The ionisation energy, band gap and electron affinity of films with (010) faces that contain sulfur

Below are calculated values for 15 films with (010) faces that contain sulfur. The table gives the ionisation energy, band gap and electron affinity, computed with PBEsol in VASP 6.6.1.

| crystal | crystal structure | film | ionisation energy (eV) | band gap (eV) | electron affinity (eV) |
|---|---|---|---|---|---|
| Mg2Zn2Te3S(010) | Cm | 4.3 Å | 5.819 | 2.74 | 3.1 |
| ZnCd2SeS2(010) | Imm2 | 12.2 Å | 5.721 | 1.43 | 4.3 |
| Cu2GeS3(010) | Cc | 16.7 Å | 5.072 | 0.42 | 4.6 |
| PbSnS2(010) | Amm2 | 10.2 Å | 4.821 | 0.83 | 4.0 |
| Zn2CdHgS4(010) | Cm | 5.9 Å | 6.037 | 2.01 | 4.0 |
| MgCd3Se2S2(010) | Cm | 10.5 Å | 5.961 | 1.72 | 4.2 |
| Si2CSO(010) | Cc | 9.3 Å | 6.233 | 2.00 | 4.2 |
| NaLiS2(010) | C2/m | 9.2 Å | 4.890 | 1.30 | 3.6 |
| ZrHfSO3(010) | – | 10 Å, S at the surface | 6.983 | 2.35 | 4.6 |
| Ge5Te4S(010) | Cm | 4.1 Å | 4.565 | 0.53 | 4.0 |
| BiSbTe2S(010) | Cm | 8.4 Å | 4.664 | 0.50 | 4.2 |
| Ge2SeS(010) | Cm | 7.7 Å | 4.897 | 0.78 | 4.1 |
| Cd3TeSeS(010) | Cm | 8.7 Å | 5.647 | 1.48 | 4.2 |
| AgPS3(010) | C2/m | 6.7 Å | 5.738 | 1.83 | 3.9 |
| AlAgSeS(010) | Cc | 8.2 Å | 5.774 | 1.81 | 4.0 |

At the top of the range in ionisation energy is ZrHfSO3(010), with 6.983 eV. At the bottom is Ge5Te4S(010), with 4.565 eV. The ionisation energy and the band gap tend to rise together. A higher ionisation energy usually comes with a larger band gap. An exception to the trend: Cu2GeS3(010) has a higher ionisation energy than PbSnS2(010) (5.072 eV against 4.821 eV), but a smaller band gap (0.42 eV against 0.83 eV). Mg2Zn2Te3S(010) and AlAgSeS(010) have nearly the same ionisation energy, 5.819 eV and 5.774 eV. Their band gaps differ clearly, with 2.74 eV against 1.81 eV.